**Calculated volumes per atom of crystals of space group P4/mmm that contain oxygen**

For a first look at crystals of space group P4/mmm that contain oxygen, the table shows the volumes per atom of 12 of them, as calculated with PET-OMAD-S+D3(BJ) in UPET 0.3.1. One column is different from the rest: the mean atomic mass follows from the formula and is not a calculated result.

\begin{tabular}{lrr}
\hline
crystal & mean atomic mass (u) & volume per atom (Å³) \\
\hline
Mg3ZnO4 & 25 & 9.2 \\
Ca2ZrTiO6 & 32 & 12.3 \\
SrMgO2 & 36 & 13.4 \\
Sr2ZrTiO6 & 41 & 12.7 \\
Sr2TiSnO6 & 44 & 12.3 \\
Zr3HfO8 & 48 & 10.6 \\
Ba2ZrTiO6 & 51 & 13.4 \\
BaSr2Sn3O9 & 54 & 13.3 \\
Sr2SO & 56 & 21.6 \\
Ba2HfTiO6 & 60 & 13.2 \\
Ba2ZrPbO6 & 67 & 14.9 \\
Ba2HfPbO6 & 76 & 14.7 \\
\hline
\end{tabular}

Crystals with a larger volume per atom mostly have a higher mean atomic mass as well. Here is one case that does not fit: the volume per atom is 13.4 Å³ for SrMgO2 and 10.6 Å³ for Zr3HfO8, while the mean atomic mass is 36 u for SrMgO2 and 48 u for Zr3HfO8, so SrMgO2 has the lower mean atomic mass of the two.